Recorded below are the distance to the site's neighbours and change in volume per atom of 10 point defects in crystals that contain bismuth. Every value was calculated with PBEsol using CP2K.

| crystal | crystal structure | defect | mean distance to neighbours (Å) | change in volume (%) |
|---|---|---|---|---|
| SrHfNi2Bi2 | R3m | 12.5% Al | 2.78 | 4.2 |
| Bi2SeO2 | I4/mmm | Ta-doped, cell of 25 atoms | 1.93 | 3.1 |
| SrBi2O6 | P-31m | S-doped, cell of 27 atoms | 2.56 | 3.0 |
| KZnBi | P4/nmm | 25% Ga | 2.94 | 2.3 |
| La2BiO2 | I4/mmm | 10% C | 2.36 | 2.3 |
| Ga2BiSe4 | P4/nnc | Al-doped, cell of 28 atoms | 2.43 | 0.1 |
| RbBi2 | cubic Laves | 12.5% K | 4.02 | -0.3 |
| Bi | R-3m | Cd-doped, cell of 32 atoms | 3.19 | -2.3 |
| Cu3Sn2Bi | P-3m1 | 25% As | 2.71 | -2.8 |
| BaBiO3 | C2/m | 25% As | 1.92 | -6.3 |

Ordering the crystals by distance to the site's neighbours does not bring the change in volume per atom into any recognisable order. Ta-doped Bi2SeO2 and BaBiO3 with 25% As have almost the same distance to the site's neighbours (1.93 Å and 1.92 Å) but a clearly different change in volume per atom (3.1 % and -6.3 %).